The energy above the bulk, mean nearest-neighbour distance, effective electron mass and effective hole mass of 13 single layers were calculated with rev-vdW-DF2. The program was VASP. The results are in the table.

| crystal | energy above the bulk (J/m²) | mean nearest-neighbour distance (Å) | electron mass (mₑ) | hole mass (mₑ) |
|---|---|---|---|---|
| Sb2Se3 | 0.467 | 2.73 | 0.14 | 0.611 |
| MgZnI4 | 0.218 | 2.88 | 0.39 | 0.513 |
| W4Se7S | 0.358 | 2.50 | 0.47 | 0.453 |
| GaInSe2 | 0.254 | 2.58 | 0.16 | 3.358 |
| CdPb3O4 | 0.307 | 2.30 | 0.54 | 0.656 |
| Tl2O | 0.293 | 2.55 | 0.14 | 0.231 |
| Ge2Sb4Te5Se3 | 0.415 | 2.90 | 0.11 | 0.396 |
| PbC2O4 | 0.495 | 1.42 | 2.19 | 2.236 |
| Sn4SeS3 | 0.511 | 2.65 | 0.20 | 0.248 |
| InS | 0.256 | 2.54 | 0.24 | 3.778 |
| CrClO | 0.223 | 2.09 | 0.97 | 0.633 |
| Ga3In3Te2Se4 | 0.244 | 2.59 | 0.16 | 0.268 |
| B2SeC | 0.427 | 1.74 | 0.45 | 0.256 |

Sort the crystals by energy above the bulk. The effective hole mass then rises and falls without a clear trend. Sn4SeS3 has the highest energy above the bulk in the table, 0.511 J/m². The lowest energy above the bulk belongs to MgZnI4, with 0.218 J/m². Take the 3 crystals that contain indium. Their energy above the bulk is 0.251 J/m² on average. The remaining crystals average 0.371 J/m².